Band gap, mean nearest-neighbour distance and density in crystals of space group P-3m1 that contain selenium

Using CP2K and optB88-vdW, I worked out the band gap, mean nearest-neighbour distance and density of 13 crystals of space group P-3m1 that contain selenium. The results are gathered in the table. Unlike the other values, the mean atomic mass comes straight from the chemical formula.

```
crystal     band gap (eV)  mean nearest-neighbour distance (Å)  density (g/cm³)  mean atomic mass (u)
W2Se3S               0.72                                 2.52            8.508                 106.1
Mo2Se3S              0.58                                 2.52            6.128                  76.8
ZrSeS                0.57                                 2.61            4.620                  67.4
Hf5Se8S2             0.53                                 2.65            7.036                 105.9
Sn3Se2S4             0.50                                 2.68            4.771                  71.4
Hf3Se2S4             0.28                                 2.60            6.499                  91.3
GaInSe2              0.17                                 2.61            5.011                  85.6
TiMoSe4              0.00                                 2.58            5.728                  76.6
Sc2GaInSe6           0.00                                 2.67            4.650                  74.8
MoSeS                0.00                                 2.49            5.789                  69.0
TiMo2Se6             0.00                                 2.57            6.126                  79.3
PtSeS                0.00                                 2.48            8.272                 102.0
Y2GaInSe6            0.00                                 2.79            4.651                  83.6
```

I see a general tendency for the mean atomic mass to be higher when the density is higher. It is a tendency, not a law. The rule does not hold for MoSeS compared with Y2GaInSe6. Its density is higher (5.789 g/cm³ versus 4.651 g/cm³), but its mean atomic mass is lower (69.0 u versus 83.6 u). I find the comparison between Y2GaInSe6 and MoSeS instructive. Y2GaInSe6 has the heavier atoms, but each takes up 29.9 Å³, against 19.8 Å³ in MoSeS. Since density is the mean atomic mass divided by the volume per atom, that larger volume is what makes Y2GaInSe6 the less dense crystal. I find ZrSeS and Y2GaInSe6 close in density (4.620 g/cm³ and 4.651 g/cm³) but well apart in mean atomic mass (67.4 u and 83.6 u).